The table below lists the volume per atom, formation energy and density of 6 crystals that contain tungsten, all calculated with LDA in GPAW.

\begin{tabular}{lrrrr}
\hline
crystal & structure & volume per atom (Å³) & formation energy (eV/atom) & density (g/cm³) \\
\hline
NiW3 & Cu3Au type & 14.0 & 0.1494 & 18.04 \\
WAs & I4\_1md & 15.7 & 0.0798 & 13.68 \\
TaNbW2 & Pmmm & 16.1 & -0.0697 & 16.57 \\
W2TeSe2S & P3m1 & 19.8 & -0.5635 & 9.59 \\
TaWSe2S2 & P-6m2 & 18.9 & -0.8920 & 8.62 \\
WSiO4 & P-42\_1m & 9.1 & -2.5234 & 8.40 \\
\hline
\end{tabular}

In most cases, the crystals with a higher density also show a higher formation energy. Exceptions exist. For TaNbW2, the density is 16.57 g/cm³ and the formation energy −0.0697 eV/atom, for WAs they are 13.68 g/cm³ and 0.0798 eV/atom, so the density of TaNbW2 is higher while its formation energy is lower. The highest density in the table belongs to NiW3 (18.04 g/cm³). The lowest density belongs to WSiO4 (8.40 g/cm³).